Calculations with LDA in VASP gave the work function and density of states near the Fermi level of the 9 films that contain tungsten listed here.

```
crystal,crystal structure,film,work function (eV),DOS within 0.2 eV of the Fermi level (states/eV per atom)
Ta5Nb2W7(100),–,"11 Å, Nb at the surface",4.23,1.11
Nb2W3Mo2(100),C2/m,4.9 Å,4.19,1.39
TiWSi4(110),F222,4.0 Å,4.48,0.60
NbWO4(100),Cmmm,10.4 Å,4.79,0.48
TaWMo(100),Fmm2,6.3 Å,4.32,1.33
Nb2W7(001),–,"14 Å, Nb at the surface",4.18,0.92
Ti5WC6(100),C2/m,19.2 Å,4.39,0.26
W3Mo(010),Cmmm,8.9 Å,5.02,0.72
WP(100),–,"11 Å, P at the surface",5.15,0.48
```

The largest work function was found for WP(100), at 5.15 eV. The smallest work function belonged to Nb2W7(001), at 4.18 eV. Crystals with a larger work function mostly had a lower density of states near the Fermi level. W3Mo(010) was an exception when compared with Ti5WC6(100). Its work function was larger, 5.02 eV against 4.39 eV, and yet its density of states near the Fermi level was higher, 0.72 states/eV per atom against 0.26 states/eV per atom. The 4 crystals that contain niobium had a mean work function of 4.35 eV, the others one of 4.67 eV. Nb2W3Mo2(100) and Nb2W7(001) had nearly the same work function (4.19 eV and 4.18 eV), but their density of states near the Fermi level differed clearly (1.39 states/eV per atom against 0.92 states/eV per atom).